For 7 point defects in crystals that contain sulfur, Quantum ESPRESSO calculations at the PBE+D3(BJ) level give the maximum shift of a host atom, defect formation energy and gap between filled and empty levels shown below.

```
crystal   crystal structure                                                                    defect  max. shift of a host atom (Å)  defect formation energy (eV)  gap between filled and empty levels (eV)
Ga4Se3S                P3m1                                         Li interstitial, cell of 33 atoms                          0.158                         -0.35                                     0.000
In2SeS                 P3m1                          S-on-Se antisite (site 2 of 2), cell of 32 atoms                          0.031                         -0.26                                     0.483
BiSCl                  Pnma                                          S interstitial, cell of 25 atoms                          0.682                          1.44                                     1.250
In4Se3S                P3m1                                         Se interstitial, cell of 33 atoms                          1.226                          1.87                                     0.064
SnS2              CdI2 type  S interstitial, +1% biaxial strain in the (0001) plane, cell of 28 atoms                          0.612                          2.18                                     0.511
CuBiSCl2               Cmcm                                        Bi-on-S antisite, cell of 30 atoms                          0.812                          2.31                                     0.000
AlPS4                  P222                                Al vacancy (site 1 of 2), cell of 23 atoms                          1.034                          4.18                                     0.312
```

The largest maximum shift of a host atom belongs to the Se interstitial in In4Se3S (1.226 Å), the smallest to the S-on-Se antisite in In2SeS (0.031 Å). Crystals with a higher defect formation energy mostly have a larger maximum shift of a host atom as well. Against this tendency, the defect formation energy of the Bi-on-S antisite in CuBiSCl2 exceeds that of the Se interstitial in In4Se3S (2.31 eV against 1.87 eV), while its maximum shift of a host atom is smaller: 0.812 Å against 1.226 Å.